For 7 crystals of space group Amm2 that contain arsenic, we calculated the lattice parameter b and volume per atom with PW91 as implemented in GPAW.

```
crystal     b (Å)  volume per atom (Å³)
In4As3P      8.65                 28.53
GaIn3BiAs3   8.85                 30.38
Al3InAs3P    8.16                 24.11
Al2In2As3P   8.33                 25.43
GaIn3SbAs3   8.75                 29.58
AlIn3As3P    8.48                 26.95
Al4As3P      8.02                 22.81
```

Without exception, the crystals keep their order when sorted by lattice parameter b instead of volume per atom. The volume per atom is largest for GaIn3BiAs3 and smallest for Al4As3P. Separating the 4 crystals that contain aluminium from the rest gives mean volume per atom values of 24.82 Å³ and 29.50 Å³, respectively. Measured volumes are usually slightly smaller than those from PW91. The densities reported here are thus expected to be slightly too low.